Electron affinity and surface energy across films with (001) faces

Below are 12 films with (001) faces with their electron affinity and surface energy, each calculated with PBEsol using GPAW.

```
crystal       crystal structure    film  electron affinity (eV)  surface energy (J/m²)
HfTiO4(001)                P2_1  15.2 Å                   1.669                    2.9
Al4GeO8(001)               C2/m  15.1 Å                   4.594                    1.6
YWN3(001)                  C2/c  11.6 Å                   4.030                    1.6
ScAlN2(001)            I4_1/amd   6.3 Å                   2.409                    1.5
HfGeO4(001)                P2/c   7.4 Å                   3.161                    1.2
CaMgSi(001)                Pnma  16.5 Å                   2.531                    1.0
MgZnO2(001)            I4_1/amd   6.4 Å                   3.229                    0.9
Sb2O3(001)                 Pccn   5.4 Å                   5.439                    0.7
PbTe(001)             rock salt   9.7 Å                   3.782                    0.3
TeO2(001)              P4_32_12  11.2 Å                   3.060                    0.2
BaMoS4(001)              I4_1/a   8.1 Å                   4.458                    0.2
KCl(001)              rock salt  18.7 Å                   1.201                    0.1
```

The largest electron affinity belongs to Sb2O3(001), the smallest to KCl(001). No clear trend links surface energy and electron affinity across these crystals.